### Calculated density of states near the Fermi level, work function and surface energy of films with (001) faces

For 17 films with (001) faces, the table gives the density of states near the Fermi level, work function and surface energy as we calculate them with PBEsol, using Quantum ESPRESSO 7.5.

| crystal | crystal structure | film | DOS within 0.2 eV of the Fermi level (states/eV per atom) | work function (eV) | surface energy (J/m²) |
|---|---|---|---|---|---|
| Ni3Se4(001) | C2/m | 5.3 Å | 0.83 | 5.2 | 0.85 |
| CuSe2(001) | Pa-3 | 9.1 Å | 0.66 | 5.1 | 0.30 |
| Pd(001) | Fd-3m | 6.6 Å | 1.70 | 5.0 | 1.79 |
| MnAu2(001) | I4/mmm | 8.6 Å | 0.56 | 4.9 | 1.63 |
| PdSe2(001) | Pa-3 | 12.5 Å | 0.46 | 4.9 | 0.36 |
| Co(001) | fcc | 20.8 Å | 1.13 | 4.8 | 2.96 |
| NiCu(001) | C2/m | 4.2 Å | 1.32 | 4.7 | 2.19 |
| MoGe2(001) | I4/mmm | 16.4 Å | 0.52 | 4.4 | 1.73 |
| PtSn4(001) | Ccce | 9.6 Å | 0.55 | 4.4 | 0.79 |
| Ni3Sn4(001) | C2/m | 10.0 Å | 0.57 | 4.4 | 1.08 |
| Al(001) | fcc | 18.1 Å | 0.40 | 4.2 | 1.14 |
| OsO2(001) | rutile | 11.2 Å | 0.40 | 4.1 | 2.26 |
| TiNiSi2(001) | Pmmn | 4.8 Å | 0.58 | 4.0 | 1.26 |
| Mg3Ru2(001) | P4_132 | 5.2 Å | 0.57 | 3.9 | 1.58 |
| LaBi(001) | rock salt | 19.7 Å | 0.13 | 3.9 | 0.54 |
| Cd(001) | I4/mmm | 13.1 Å | 0.44 | 3.9 | 0.93 |
| HfTi2N3(001) | Immm | 9.2 Å | 0.34 | 3.3 | 2.91 |

In most cases, a larger work function goes with a higher density of states near the Fermi level. PdSe2(001) and TiNiSi2(001) go against this tendency. The work function of PdSe2(001) is larger (4.9 eV against 4.0 eV), yet its density of states near the Fermi level is lower (0.46 states/eV per atom against 0.58 states/eV per atom).